This table covers 14 crystals of three elements. It shows Young's modulus, Debye temperature, minimum optical phonon frequency and longitudinal speed of sound. Each value is a PET-OMat-S result from UPET 0.3.1.

```
crystal   structure  Young's modulus (GPa)  elastic Debye temperature (K)  min. optical phonon at Γ (cm⁻¹)  longitudinal speed of sound (km/s)
GaInS3          R3c                     49                            243                            57.03                                4.50
In4As3P       I-42m                     70                            248                            55.84                                4.10
TiMnRh2     Heusler                    112                            294                           154.32                                5.02
LaPd2Si3     P6/mmm                     97                            295                            51.66                                4.77
SrZrAl8        C2/m                     74                            361                            44.21                                5.61
Mn4GeS8       F-43m                    100                            389                           137.44                                6.05
CaZrAl8        C2/m                     81                            400                            63.20                                5.98
ScInN2        I-42d                    122                            402                           131.47                                6.06
Hf5SiN8       F-43m                    240                            438                            45.21                                5.85
CaCo2O6       P-31m                    109                            470                           170.60                                6.18
TaW2Si6        C2/m                    362                            545                           124.36                                6.54
TaMoN2         Pmm2                    479                            598                           172.35                                7.10
Al4PN3          R3m                    199                            731                           111.71                                9.08
CrFeB8         C2/m                    507                           1179                           233.48                               11.23
```

Crystals with a higher longitudinal speed of sound mostly have a higher minimum optical phonon frequency as well. The trend is not strict. Take Al4PN3 and TiMnRh2. Al4PN3 has the higher longitudinal speed of sound, 9.08 km/s against 5.02 km/s. But its minimum optical phonon frequency is lower, 111.71 cm⁻¹ against 154.32 cm⁻¹.